# Values of lattice parameter a and formation energy in crystals of space group Pm-3m

For 8 crystals of space group Pm-3m, the lattice parameter a and formation energy given below were calculated with WC using Quantum ESPRESSO.

```
crystal,a (Å),formation energy (eV/atom)
Ti3AlN,4.09,-1.0482
Ti3AlC,4.14,-0.6507
Ti3TaC4,4.34,-0.9423
TaNb3C4,4.46,-0.6413
La3YO,5.09,-1.1843
Sr4SeO3,5.50,-2.3141
CaGa6,5.91,0.2028
Sr4Se3O,6.01,-2.0528
```

The formation energy does not follow the lattice parameter a in any evident manner here. Of the entries, 3 contain oxygen. Their formation energy averages −1.8504 eV/atom, against −0.6159 eV/atom for the others.